**Results for point defects in crystals that contain copper: maximum gap near the Fermi level and distance to the site's neighbours**

Here are 9 point defects in crystals that contain copper with their maximum gap near the Fermi level and distance to the site's neighbours, calculated with r2SCAN using the unnamed code.

<table>
<tr><th>crystal</th><th>crystal structure</th><th>defect</th><th>max. gap near the Fermi level (eV)</th><th>mean distance to neighbours (Å)</th></tr>
<tr><td>Cu2HgSiTe4</td><td>I-42m</td><td>Zn-doped, cell of 32 atoms</td><td>0.257</td><td>2.6658</td></tr>
<tr><td>InCuTe2</td><td>I-42d</td><td>Sb-doped, cell of 32 atoms</td><td>0.363</td><td>2.6514</td></tr>
<tr><td>CuInS2</td><td>I-42d</td><td>Li-doped, cell of 32 atoms</td><td>0.507</td><td>2.3978</td></tr>
<tr><td>CuSbS2</td><td>Pnma</td><td>6.25% I</td><td>0.578</td><td>2.6191</td></tr>
<tr><td>Cu2O</td><td>Pn-3m</td><td>3.12% Be</td><td>0.667</td><td>1.5197</td></tr>
<tr><td>CuIrGeS4</td><td>Imma</td><td>Si-doped, cell of 28 atoms</td><td>0.859</td><td>2.3385</td></tr>
<tr><td>SrCu2SiS4</td><td>I-42m</td><td>Sb-doped, cell of 32 atoms</td><td>1.209</td><td>2.4879</td></tr>
<tr><td>Mg2GaCuSe4</td><td>I-42m</td><td>S-doped, cell of 40 atoms</td><td>1.458</td><td>2.3883</td></tr>
<tr><td>BaYCuS3</td><td>Cmcm</td><td>Zn-doped, cell of 36 atoms</td><td>1.470</td><td>2.3422</td></tr>
</table>

In terms of distance to the site's neighbours, the range runs from 1.5197 Å for Cu2O with 3.12% Be up to 2.6658 Å for Zn-doped Cu2HgSiTe4. On the whole, the maximum gap near the Fermi level falls as the distance to the site's neighbours rises in this table.

S-doped Mg2GaCuSe4 and Cu2O with 3.12% Be go the other way. The distance to the site's neighbours is 2.3883 Å for S-doped Mg2GaCuSe4 and 1.5197 Å for Cu2O with 3.12% Be, so larger for S-doped Mg2GaCuSe4, but the maximum gap near the Fermi level of S-doped Mg2GaCuSe4 is larger, 1.458 eV against 0.667 eV. For Li-doped CuInS2 and S-doped Mg2GaCuSe4, a similar distance to the site's neighbours (2.3978 Å, 2.3883 Å) goes with a clearly different maximum gap near the Fermi level (0.507 eV, 1.458 eV).